### Maximum zone-centre phonon frequency without LO shift and lattice parameter a across crystals of space group P-3m1 that contain phosphorus

This covers 12 crystals of space group P-3m1 that contain phosphorus. The maximum zone-centre phonon frequency without LO shift and lattice parameter a in the table were all obtained from PET-OMAD-S calculations in UPET 0.3.1.

| crystal | max. phonon at Γ, no LO shift (cm⁻¹) | a (Å) |
|---|---|---|
| CaCd2P2 | 249.49 | 4.2493 |
| BaCd2P2 | 254.33 | 4.3753 |
| AlIn2P3 | 256.34 | 3.7507 |
| CaZn2P2 | 290.72 | 3.9847 |
| BaMg2P2 | 292.16 | 4.3467 |
| SrZn2P2 | 311.02 | 4.0447 |
| Al3AsP2 | 329.75 | 3.5829 |
| Mg3P2 | 336.61 | 4.1368 |
| HfCu2P2 | 369.01 | 3.7593 |
| TaNb2P3 | 376.77 | 3.5695 |
| Nb2BiPS4 | 413.72 | 3.2842 |
| Ti3Mo3P4C2 | 567.04 | 3.1127 |

There is a general tendency for the lattice parameter a to be smaller where the maximum zone-centre phonon frequency without LO shift is higher, with some exceptions. Mg3P2 and AlIn2P3 go against it. The maximum zone-centre phonon frequency without LO shift of Mg3P2 is higher than that of AlIn2P3 (336.61 cm⁻¹ and 256.34 cm⁻¹), but the lattice parameter a of Mg3P2 is larger: 4.1368 Å compared with 3.7507 Å.